For 13 crystals of space group P3_121, the volume per atom and density were calculated with PBEsol using the unnamed code, and the results are collected in the following table. The mean atomic mass is derived from the composition given by the formula, not from any calculation.

| crystal | volume per atom (Å³) | mean atomic mass (u) | density (g/cm³) |
|---|---|---|---|
| Cs | 115.66 | 133 | 1.9 |
| Cl | 31.37 | 35 | 1.9 |
| InSb | 30.44 | 118 | 6.5 |
| HgTe | 29.86 | 164 | 9.1 |
| Se | 24.11 | 79 | 5.4 |
| S | 23.93 | 32 | 2.2 |
| Mg | 22.46 | 24 | 1.8 |
| CuCl | 20.48 | 49 | 4.0 |
| Li | 20.31 | 7 | 0.6 |
| IrGe4 | 17.29 | 97 | 9.3 |
| W | 15.73 | 184 | 19.4 |
| SiO2 | 12.83 | 20 | 2.6 |
| Cu | 11.38 | 64 | 9.3 |

Crystals with a higher density tend to have a higher mean atomic mass as well, although the relation is not strict. The comparison of Cu with Cs runs against this pattern. Although Cu has a higher density (9.3 g/cm³ versus 1.9 g/cm³), its mean atomic mass of 64 u is lower than that of Cs (133 u). The atoms of Cs occupy more room than those of Cu, at 115.66 Å³ against 11.38 Å³ per atom. This is why Cs is less dense even though its atoms are heavier. The values of density span the interval between Li, at 0.6 g/cm³, and W, at 19.4 g/cm³.